This table collects calculated shear modulus and maximum zone-centre phonon frequency without LO shift for 9 crystals that contain lithium, obtained with PBEsol in VASP 6.6.1.

```json
[
  {"crystal": "Cs2LiBiCl6 (Fm-3m)", "shear modulus (GPa)": 12, "max. phonon at Γ, no LO shift (cm⁻¹)": 273.0},
  {"crystal": "Na3LiCl4 (P-43m)", "shear modulus (GPa)": 4, "max. phonon at Γ, no LO shift (cm⁻¹)": 316.9},
  {"crystal": "LiSbS2 (P-3m1)", "shear modulus (GPa)": 25, "max. phonon at Γ, no LO shift (cm⁻¹)": 324.2},
  {"crystal": "Li2HgSiTe4 (I-42m)", "shear modulus (GPa)": 10, "max. phonon at Γ, no LO shift (cm⁻¹)": 374.8},
  {"crystal": "Li2CuAs (P6_3/mmc)", "shear modulus (GPa)": 41, "max. phonon at Γ, no LO shift (cm⁻¹)": 429.3},
  {"crystal": "Li2ZnIr (F-43m)", "shear modulus (GPa)": 34, "max. phonon at Γ, no LO shift (cm⁻¹)": 435.5},
  {"crystal": "Li9P2N (R-3m)", "shear modulus (GPa)": 18, "max. phonon at Γ, no LO shift (cm⁻¹)": 668.7},
  {"crystal": "LiNbO2 (P6_3/mmc)", "shear modulus (GPa)": 110, "max. phonon at Γ, no LO shift (cm⁻¹)": 704.4},
  {"crystal": "LiAlGeO4 (I-4)", "shear modulus (GPa)": 34, "max. phonon at Γ, no LO shift (cm⁻¹)": 815.1}
]
```

- Of all entries, LiNbO2 has the highest shear modulus, 110 GPa, and Na3LiCl4 the lowest, 4 GPa.
- Most crystals with a higher maximum zone-centre phonon frequency without LO shift also show a higher shear modulus, although the pattern is not strict.
- Compare Li9P2N and Li2CuAs: the maximum zone-centre phonon frequency without LO shift is 668.7 cm⁻¹ for Li9P2N and 429.3 cm⁻¹ for Li2CuAs, yet the shear modulus of Li9P2N, 18 GPa, is lower than that of Li2CuAs, 41 GPa.